This table gives calculated Young's modulus and density of 10 crystals of four elements. The calculations were done with PET-MAD-S 1.6+D3(BJ) in UPET. The mean atomic mass is not a calculated result. It follows from the chemical formula. Some of these crystals exist only on paper. Calculations like these cannot tell whether each of them can be made.

| crystal | structure | mean atomic mass (u) | Young's modulus (GPa) | density (g/cm³) |
|---|---|---|---|---|
| HfTiBr6Cl2 | P2 | 77.67 | 15.7 | 4.31 |
| W3MoTe4Se4 | Pmm2 | 122.81 | 56.5 | 8.72 |
| ZrHf3Sn4S16 | P2/m | 67.27 | 70.5 | 4.86 |
| BaScGeH | P-6m2 | 63.98 | 80.0 | 4.73 |
| WMoTeS3 | Cm | 83.93 | 81.1 | 7.09 |
| Y4AlGa3N8 | Pm | 43.99 | 90.8 | 4.97 |
| AlGaIn2P4 | Pmm2 | 56.28 | 97.9 | 4.14 |
| AlGaInP3 | P3m1 | 50.74 | 104.8 | 3.87 |
| SiGe2Pb3C6 | P31m | 72.25 | 202.6 | 8.16 |
| Al3GaPN3 | P6_3mc | 27.96 | 227.6 | 3.69 |

Al3GaPN3 has the highest Young's modulus in the table (227.6 GPa), and HfTiBr6Cl2 has the lowest Young's modulus (15.7 GPa). Crystals with higher mean atomic masses mostly have lower Young's moduli. SiGe2Pb3C6 and Y4AlGa3N8 go against this. SiGe2Pb3C6 has the higher mean atomic mass (72.25 u against 43.99 u), yet its Young's modulus, 202.6 GPa, is higher than that of Y4AlGa3N8, 90.8 GPa. The tendency likewise fails for WMoTeS3 and ZrHf3Sn4S16. With 83.93 u against 67.27 u, WMoTeS3 has the higher mean atomic mass, while its Young's modulus (81.1 GPa) is higher than that of ZrHf3Sn4S16 (70.5 GPa). Splitting the table by whether the crystals contain phosphorus gives a mean Young's modulus of 143.4 GPa for those 3 and 85.3 GPa for the others.